# Values of longitudinal speed of sound and maximum zone-centre phonon frequency without LO shift in crystals of two elements

The longitudinal speed of sound and maximum zone-centre phonon frequency without LO shift of 17 crystals of two elements are given in the table. All of them were obtained from calculations with LDA in Quantum ESPRESSO 7.5.

| crystal | longitudinal speed of sound (km/s) | max. phonon at Γ, no LO shift (cm⁻¹) |
|---|---|---|
| SiO2 (rutile) | 11.8 | 946.8 |
| TiN (rock salt) | 10.3 | 554.5 |
| NbN (I4_1md) | 9.1 | 596.2 |
| TiN (zinc blende) | 8.8 | 585.0 |
| OsP2 (Pnnm) | 6.9 | 542.7 |
| TaC (rock salt) | 6.8 | 574.3 |
| AlRh (CsCl type) | 6.6 | 294.3 |
| HfN (rock salt) | 6.2 | 522.2 |
| NbAs (I4_1md) | 6.2 | 269.6 |
| BSb (zinc blende) | 6.1 | 603.0 |
| SrO (rock salt) | 6.0 | 218.2 |
| ScPt2 (cubic Laves) | 4.9 | 279.8 |
| InP (wurtzite) | 4.9 | 335.2 |
| LaSe (rock salt) | 4.4 | 193.4 |
| CdS (wurtzite) | 4.3 | 307.1 |
| ZnTe (zinc blende) | 3.9 | 193.5 |
| SnTe (rock salt) | 3.7 | 37.2 |

The maximum zone-centre phonon frequency without LO shift is highest for SiO2 (946.8 cm⁻¹) and lowest for SnTe (37.2 cm⁻¹). The maximum zone-centre phonon frequency without LO shift and the longitudinal speed of sound mostly move together in this table, with a higher maximum zone-centre phonon frequency without LO shift usually meaning a higher longitudinal speed of sound. The tendency does not hold for BSb and OsP2. Although BSb has a higher maximum zone-centre phonon frequency without LO shift (603.0 cm⁻¹ against 542.7 cm⁻¹), its longitudinal speed of sound (6.1 km/s) is lower than that of OsP2 (6.9 km/s). The same kind of exception shows up for InP and NbAs. Going by maximum zone-centre phonon frequency without LO shift, InP is ahead with 335.2 cm⁻¹ to 269.6 cm⁻¹, and still its longitudinal speed of sound of 4.9 km/s is lower than the 6.2 km/s we get for NbAs.